The effective hole mass and effective electron mass of 6 crystals that contain cadmium have been calculated with vdW-DF-cx, using SIESTA. The results are collected in the following table. All calculations were performed on structures previously relaxed with r2SCAN. The values of mean atomic mass were obtained from the formula, not from the calculations. No conclusion can be drawn from such calculations as to whether each of these crystals can be made, and some have been described only on paper.

\begin{tabular}{lrrr}
\hline
crystal & hole mass (mₑ) & mean atomic mass (u) & electron mass (mₑ) \\
\hline
Cd5HgTe6 (P31m) & 0.130 & 127.4 & 0.042 \\
Mg2Cd2HgTe5 (C2) & 0.242 & 111.2 & 0.103 \\
Mg2Cd2HgTe3Se2 (C2) & 0.251 & 101.5 & 0.103 \\
Mg2Cd2HgTe2Se3 (P1) & 0.260 & 96.6 & 0.105 \\
Mg2Cd2HgTeSe4 (C2) & 0.276 & 91.8 & 0.108 \\
Mg2Cd2HgSe5 (C2) & 0.329 & 86.9 & 0.114 \\
\hline
\end{tabular}

For Mg2Cd2HgSe5 an effective hole mass of 0.329 mₑ was obtained, the largest in the set, and for Cd5HgTe6 one of 0.130 mₑ, the smallest. When the crystals are sorted by effective hole mass, their order is exactly the reverse of the order by mean atomic mass.